Consider the following 10 crystals of three elements. Their minimum direct gaps were calculated using the unnamed code at the B3LYP level, and the results are given in the table. The crystal structures had been relaxed beforehand with PBEsol. The mean atomic mass listed here is fixed by the formula and is not part of the computed data.

| crystal | minimum direct gap (eV) | mean atomic mass (u) |
|---|---|---|
| TaNbN2 (Cm) | 1.77 | 75.5 |
| NbInS4 (I-4) | 2.50 | 56.0 |
| GaInN2 (R-3m) | 2.04 | 53.1 |
| NbAsS4 (I-4) | 1.09 | 49.3 |
| K2TeCl6 (Fm-3m) | 3.91 | 46.5 |
| Ag2SO4 (Fddd) | 3.51 | 44.5 |
| ScGaN2 (R-3m) | 4.63 | 35.7 |
| Na2NiO2 (Immm) | 3.89 | 27.3 |
| ScAlN2 (C2/m) | 3.34 | 25.0 |
| Na2SO4 (Fddd) | 7.30 | 20.3 |

Crystals with a larger minimum direct gap tend, on the whole, to have a lower mean atomic mass. This does not hold for every pair. Although the minimum direct gap of K2TeCl6 (3.91 eV) is larger than that of ScAlN2 (3.34 eV), the mean atomic mass of K2TeCl6 is higher: 46.5 u against 25.0 u.

The 3 crystals that contain niobium have a mean minimum direct gap of 1.79 eV, while the others average 4.09 eV. The minimum direct gap is largest for Na2SO4 (7.30 eV) and smallest for NbAsS4 (1.09 eV).